We calculated the elastic constant C33, elastic constant C13 and bulk modulus of 16 crystals that contain nitrogen. The method was SevenNet-0, and the program was SevenNet. The results are in the table.

| crystal | structure | C33 (GPa) | C13 (GPa) | bulk modulus (GPa) |
|---|---|---|---|---|
| MgCdNF | P3m1 | 110 | 44.21 | 67 |
| AlB4Sb4N | R3m | 138 | 49.91 | 86 |
| Sc6InN7 | R-3m | 304 | 101.56 | 174 |
| Zr2SeN | P4/mmm | 332 | 134.55 | 189 |
| Sc2Al3GaN6 | P4mm | 372 | 141.51 | 229 |
| TaNbCN | P-6m2 | 652 | 187.20 | 279 |
| ZrHfN2 | P4/nmm | 386 | 195.82 | 269 |
| ZrTaVN3 | P-6 | 551 | 198.02 | 240 |
| TaNb3CN3 | P3m1 | 334 | 202.95 | 219 |
| TiTa2Nb2MoN6 | P-6 | 424 | 219.03 | 256 |
| HfTa2Nb2N5 | I4mm | 480 | 226.79 | 317 |
| Ta4NbVN6 | P-6 | 514 | 228.79 | 287 |
| Ta2NbN3 | P-6 | 543 | 237.07 | 292 |
| Hf2NbCN2 | P-3m1 | 391 | 253.85 | 304 |
| Cr2MoN3 | P-3m1 | 452 | 289.61 | 313 |
| ZrHfMo4N6 | P-3m1 | 795 | 300.97 | 367 |

Of all the crystals, ZrHfMo4N6 reached the highest bulk modulus: 367 GPa. MgCdNF had the lowest bulk modulus: 67 GPa. Bulk modulus and elastic constant C13 tended to rise together. A higher bulk modulus usually came with a higher elastic constant C13. The tendency failed for TaNbCN and TaNb3CN3. TaNbCN had a higher bulk modulus (279 GPa against 219 GPa). But its elastic constant C13 of 187.20 GPa was lower than the 202.95 GPa of TaNb3CN3. HfTa2Nb2N5 and Ta2NbN3 also broke the trend. The bulk modulus of HfTa2Nb2N5 was 317 GPa, and that of Ta2NbN3 was 292 GPa. So HfTa2Nb2N5 had the higher bulk modulus. Even so, its elastic constant C13 of 226.79 GPa was lower than the 237.07 GPa of Ta2NbN3. The 4 crystals that contain hafnium had a mean bulk modulus of 314 GPa. The others averaged 219 GPa.